### Crystals of space group R-3m compared by minimum direct gap and mean nearest-neighbour distance

Below are calculated values of minimum direct gap and mean nearest-neighbour distance for 14 crystals of space group R-3m. The calculations used PBEsol+D3(BJ) in SIESTA. The mean atomic mass is not a calculated result. It follows from the formula.

```
crystal    minimum direct gap (eV)  mean atomic mass (u)  mean nearest-neighbour distance (Å)
SrCa2P2O8                      5.4                    28                                1.741
KBiS2                          1.7                    78                                2.901
Bi2S3                          0.3                   103                                2.779
BaMgC2O6                       4.1                    28                                1.533
RbLaF4                         6.5                    50                                2.421
NaTlO2                         0.8                    65                                2.337
MgZnO2                         3.1                    30                                2.097
Bi2Te3                         0.2                   160                                3.091
BaZnC2O6                       3.2                    32                                1.535
LaOF                           4.3                    58                                2.438
Sr2IN                          1.9                    79                                2.797
LaAgF4                         2.4                    54                                2.380
KLaTe2                         1.9                   108                                3.239
Ca2IN                          2.4                    55                                2.636
```

The mean nearest-neighbour distance is largest for KLaTe2, with 3.239 Å. It is smallest for BaMgC2O6, with 1.533 Å. Crystals with a larger mean nearest-neighbour distance mostly have a higher mean atomic mass as well. The tendency has exceptions.

KBiS2 has a larger mean nearest-neighbour distance than Bi2S3, at 2.901 Å against 2.779 Å. Yet its mean atomic mass is lower, at 78 u against 103 u. One more exception comes from RbLaF4 and NaTlO2. Although the mean nearest-neighbour distance of RbLaF4 is larger at 2.421 Å, compared with 2.337 Å for NaTlO2, the mean atomic mass of RbLaF4 is lower at 50 u, compared with 65 u for NaTlO2.